The table below gives the formation energy, density and minimum direct gap of 8 crystals of space group P4_2/mnm, calculated with HSE06 in VASP.

```
crystal	formation energy (eV/atom)	density (g/cm³)	minimum direct gap (eV)
BeO	-2.8912	2.93	9.245
BeS	-1.1214	2.28	4.944
MgS	-1.5303	1.98	4.516
Ta2ZnO6	-2.6651	8.38	4.434
ZnS	-0.9003	3.86	3.438
CdS	-0.7136	4.47	2.290
In3Os	-0.1100	9.83	1.267
In3Ru	-0.2942	8.30	1.111
```

Crystals with a larger minimum direct gap tend, on the whole, to have a lower density. For BeO and MgS the tendency is reversed. The minimum direct gap is 9.245 eV for BeO and 4.516 eV for MgS, while the density is 2.93 g/cm³ and 1.98 g/cm³, so that the density of BeO is higher despite its larger minimum direct gap. The highest density belongs to In3Os (9.83 g/cm³), and the lowest density to MgS (1.98 g/cm³).